**Calculated elastic constant C33, Grüneisen parameter and formation energy of crystals that contain aluminium**

The table below lists the elastic constant C33, Grüneisen parameter and formation energy of 17 crystals that contain aluminium, calculated at the PBEsol level with VASP 6.6.1.

```
crystal    structure  C33 (GPa)  Grüneisen parameter at 300 K  formation energy (eV/atom)
AlIn4Sb5       I-4m2       62.3                         0.405                      −0.069
AlIn3P4        I-42m      102.0                         0.509                      −0.292
AlIn2P3         P3m1      137.7                         0.519                      −0.304
Al2GaP3        I-4m2      129.3                         0.532                      −0.514
AlInHgSe4        I-4       45.1                         0.533                      −0.550
ZnAlInSe4        I-4       56.0                         0.595                      −0.677
AlGa2Sb3        P3m1      104.2                         0.623                      −0.113
AlBSb2           R3m      162.8                         0.626                       0.337
AlGa3P4        P-4m2      132.8                         0.649                      −0.446
Al2InAs2N      I-4m2       92.5                         0.686                      −0.353
CaAlSiH         P3m1       54.4                         1.153                      −0.426
Al4C3           R-3m      371.2                         1.191                      −0.114
TiAl           P-3m1      239.3                         1.428                      −0.154
Al3Ni          P-6m2      197.6                         1.930                      −0.209
AlIn2N3        P-3m1      422.9                         2.109                      −0.256
AlCu         WC type      257.4                         2.133                      −0.132
Al3Cu         I4/mmm      183.8                         2.365                      −0.038
```

The highest elastic constant C33 in the table is found for AlIn2N3, at 422.9 GPa, and the lowest for AlInHgSe4, at 45.1 GPa. In general, a higher elastic constant C33 goes along with a larger Grüneisen parameter in this set.

Not all pairs follow the trend. For AlIn2P3, the elastic constant C33 is higher than for CaAlSiH (137.7 GPa against 54.4 GPa), while the Grüneisen parameter of AlIn2P3 (0.519) is smaller than that of CaAlSiH (1.153). Another case of this kind is Al4C3, whose elastic constant C33 of 371.2 GPa exceeds the 183.8 GPa of Al3Cu, yet whose Grüneisen parameter of 1.191 is smaller than the corresponding 2.365.